# Crystals that contain boron compared by bulk modulus, Young's modulus and elastic constant C44

We calculated the bulk modulus, Young's modulus and elastic constant C44 of 12 crystals that contain boron with PET-OMat-S. The calculations used UPET. The table gives the results.

| crystal | structure | bulk modulus (GPa) | Young's modulus (GPa) | C44 (GPa) |
|---|---|---|---|---|
| In5B2As3P4 | R3m | 60.40 | 37 | 27 |
| InBSb2 | P-4m2 | 55.37 | 59 | 34 |
| Al2InBAs4 | P3m1 | 67.23 | 86 | 31 |
| BaZn2B2 | I4/mmm | 57.32 | 96 | 43 |
| LaMgBN | P4/nmm | 89.43 | 117 | 39 |
| Al3GaB2P6 | P31m | 96.41 | 153 | 52 |
| AlB3As2P2 | R3m | 107.23 | 161 | 56 |
| Ce2Pt3Ru3B4 | P6/mmm | 205.84 | 221 | 108 |
| FeBC | P6_3mc | 153.14 | 273 | 52 |
| YB2 | P6/mmm | 149.74 | 333 | 164 |
| Mg2WB6 | P6/mmm | 192.93 | 344 | 85 |
| MoB | I4_1/amd | 294.51 | 420 | 169 |

The highest elastic constant C44 in the table belongs to MoB (169 GPa). The lowest elastic constant C44 belongs to In5B2As3P4 (27 GPa). Young's modulus and elastic constant C44 mostly rise together. A higher Young's modulus usually comes with a higher elastic constant C44. Compare FeBC with AlB3As2P2. The Young's modulus of FeBC is higher, at 273 GPa against 161 GPa. But its elastic constant C44 is lower, at 52 GPa against 56 GPa. On average, the elastic constant C44 is 31 GPa for the 3 crystals that contain indium. For the rest, it is 85 GPa. The results do not establish that all these crystals can be prepared. A number of them are known only in theory.